The following table gives calculated values for 7 films with (010) faces that contain cobalt: the mean nearest-neighbour distance and surface energy, obtained with CHGNet 0.3.0 in the chgnet package.

```
crystal	crystal structure	film	mean nearest-neighbour distance (Å)	surface energy (J/m²)
Li2TiCoO4(010)	C2/m	5.9 Å	1.923	0.7
MgCoF4(010)	Cmmm	9.9 Å	1.994	0.4
CoNiF4(010)	Cmmm	13.3 Å	2.011	0.4
Na2CoSnO4(010)	C2/m	7.9 Å	2.102	0.7
CoNiGe2(010)	Pmn2_1	15.8 Å	2.349	1.3
AlCo(010)	C2/m	7.7 Å	2.422	1.7
Zr2CoP(010)	P2_1/m	7.3 Å	2.422	1.2
```

On the whole, the surface energy and the mean nearest-neighbour distance rise together: where the surface energy is higher, the mean nearest-neighbour distance is mostly larger too. The trend does not hold for Li2TiCoO4(010) and CoNiF4(010). Although Li2TiCoO4(010) has the higher surface energy, 0.7 J/m² compared with 0.4 J/m², its mean nearest-neighbour distance of 1.923 Å is smaller than that of CoNiF4(010), 2.011 Å.